**Table of minimum optical phonon frequency, formation energy, mean nearest-neighbour distance and density of states near the Fermi level for a set of crystals that contain tin**

For 13 crystals that contain tin, the minimum optical phonon frequency, formation energy, mean nearest-neighbour distance and density of states near the Fermi level have been calculated with PBE, using VASP. The results are collected in the table below.

| crystal | structure | min. optical phonon at Γ (cm⁻¹) | formation energy (eV/atom) | mean nearest-neighbour distance (Å) | DOS within 0.2 eV of the Fermi level (states/eV per atom) |
|---|---|---|---|---|---|
| LuAuSn | half-Heusler | 123 | -0.7855 | 2.8841 | 0.082 |
| Zn3SnTe4 | P4/mmm | -67 | -0.1692 | 2.8620 | 0.323 |
| CuAuSn2 | P-3m1 | 77 | -0.1203 | 2.7192 | 0.346 |
| CuAu3Sn4 | P-3m1 | 38 | -0.1578 | 2.7627 | 0.351 |
| MgCuSn | half-Heusler | 155 | -0.1801 | 2.7054 | 0.351 |
| LiMgSn | half-Heusler | 147 | -0.1116 | 2.7835 | 0.446 |
| In3Sn2 | C2/m | 27 | 0.0210 | 3.3301 | 0.488 |
| Na2AgSn | P6_3/mmc | 31 | -0.1517 | 3.0542 | 0.556 |
| SrSnBi2 | I4/mmm | -28 | -0.3748 | 3.4941 | 0.606 |
| Ni3Sn | Fm-3m | 155 | -0.1380 | 2.5711 | 0.722 |
| Fe3Sn | Fm-3m | 167 | 0.0759 | 2.6055 | 0.896 |
| ScInSn2 | Heusler | 66 | -0.0669 | 3.2269 | 1.083 |
| BaSnN3 | cubic perovskite | 116 | 0.6328 | 2.3250 | 1.202 |

The values of minimum optical phonon frequency are bounded by those of Fe3Sn and Zn3SnTe4, at 167 cm⁻¹ and -67 cm⁻¹ respectively. Where the mean nearest-neighbour distance is larger, the minimum optical phonon frequency is usually lower. This does not hold for LuAuSn and CuAu3Sn4. The mean nearest-neighbour distance is 2.8841 Å for LuAuSn and 2.7627 Å for CuAu3Sn4, while the minimum optical phonon frequency is 123 cm⁻¹ and 38 cm⁻¹, so the minimum optical phonon frequency of LuAuSn is higher. A similar departure is observed when MgCuSn is compared with BaSnN3. The mean nearest-neighbour distance is larger for MgCuSn (2.7054 Å) than for BaSnN3 (2.3250 Å), whereas the minimum optical phonon frequency of MgCuSn (155 cm⁻¹) is higher than that of BaSnN3 (116 cm⁻¹). For CuAu3Sn4 and LiMgSn, the mean nearest-neighbour distances agree closely, at 2.7627 Å and 2.7835 Å, whereas the minimum optical phonon frequencies, 38 cm⁻¹ and 147 cm⁻¹, are clearly distinct. Negative values appear in the phonon frequency table as a way of recording imaginary frequencies. A structure with such modes cannot be regarded as stable in this form.